### Calculated volume per atom and c-axis product of resistivity and mean free path for crystals of space group P-3m1

The table below lists volume per atom and c-axis product of resistivity and mean free path for 10 crystals of space group P-3m1. All values are calculated, using PBEsol in VASP.

| crystal | volume per atom (Å³) | c-axis product of resistivity and mean free path (×10⁻¹⁶ Ω m²) |
|---|---|---|
| ZrTi2C3 | 10.86 | 22.2 |
| Zr2HfC3 | 12.56 | 29.8 |
| TiAl3Ni2 | 13.30 | 8.8 |
| RuOs | 13.63 | 4.3 |
| Sc2Al3Ni | 16.26 | 11.3 |
| AgAu3 | 16.88 | 11.1 |
| TaNb5 | 17.50 | 4.5 |
| LiTiSe2 | 17.69 | 40.6 |
| Ga3Ag2 | 18.28 | 8.3 |
| SrCa2Hg3 | 27.34 | 13.4 |

There is no clear trend between c-axis product of resistivity and mean free path and volume per atom in these crystals.